Table of shear moduli for crystals that contain tantalum

The values below are calculated, not measured. They give the shear moduli of 14 crystals that contain tantalum, from PET-OMAD-S runs in UPET. The mean atomic mass needs no calculation. The formula fixes it.

```
crystal,structure,mean atomic mass (u),shear modulus (GPa)
Ti6TaNbSi8,Cmmm,49,51.2
TaAsP,P2/m,96,91.2
HfTa4C5,C2/m,96,160.6
Ta3NbN4,C2,86,195.5
TaNbAl6,Cmmm,54,86.3
TaNbSb2,P1,129,65.5
MgTa2O6,C2/m,54,45.4
TaWMo3As5,P3m1,103,94.1
TaNb3BiAsP2,Pm,101,75.1
Ta3Mo3C4N2,P2,76,203.1
ZrTaMo2Si8,C222,57,111.0
Ta3Nb3GaPt,R-3,136,75.8
Sc2Ta2AlGa3Si4,C2,67,44.4
ZrTa5C6,P-3m1,89,162.0
```

The shear modulus ranges from 44.4 GPa for Sc2Ta2AlGa3Si4 to 203.1 GPa for Ta3Mo3C4N2. In this table, the mean atomic mass and the shear modulus show no clear relation. Of the crystals here, 3 contain carbon. For them the mean shear modulus is 175.2 GPa, against 85.0 GPa for the others.

These calculations do not show whether all of these crystals can be made. Some of them exist only on paper.